# Crystals of space group C2/m that contain oxygen and their calculated density and band gap

The following table contains density and band gap for 10 crystals of space group C2/m that contain oxygen. The values were calculated with VASP at the PBE level. The column of mean atomic masses is taken from the formulas and does not stem from the calculations. Band gaps calculated with PBE are usually smaller than measured ones.

| crystal | density (g/cm³) | mean atomic mass (u) | band gap (eV) |
|---|---|---|---|
| NbNO | 4.959 | 40.97 | 1.607 |
| Cd2P2O7 | 4.629 | 36.25 | 2.870 |
| Cd2As2O7 | 5.067 | 44.24 | 1.541 |
| AlInSi2O7 | 4.226 | 28.18 | 2.707 |
| MgZrO3 | 4.111 | 32.71 | 4.044 |
| Sc2Ge2O7 | 4.075 | 31.56 | 4.163 |
| Cd2Bi2O7 | 6.488 | 68.62 | 0.000 |
| TlBiSeO | 8.633 | 127.08 | 0.436 |
| Cd2Sb2O7 | 5.336 | 52.76 | 0.790 |
| Mg2Sn3O5 | 5.301 | 48.47 | 0.000 |

Crystals with a higher mean atomic mass tend to have a higher density as well. Against this trend, the density of MgZrO3 (4.111 g/cm³) is lower than that of AlInSi2O7 (4.226 g/cm³), even though the mean atomic mass of MgZrO3 (32.71 u) is higher than that of AlInSi2O7 (28.18 u). Along Cd2P2O7 4.629 g/cm³, Cd2As2O7 5.067 g/cm³, Cd2Sb2O7 5.336 g/cm³, Cd2Bi2O7 6.488 g/cm³, where only one element changes down a group of the periodic table, the density increases steadily. The highest density in the table is found for TlBiSeO (8.633 g/cm³), the lowest for Sc2Ge2O7 (4.075 g/cm³).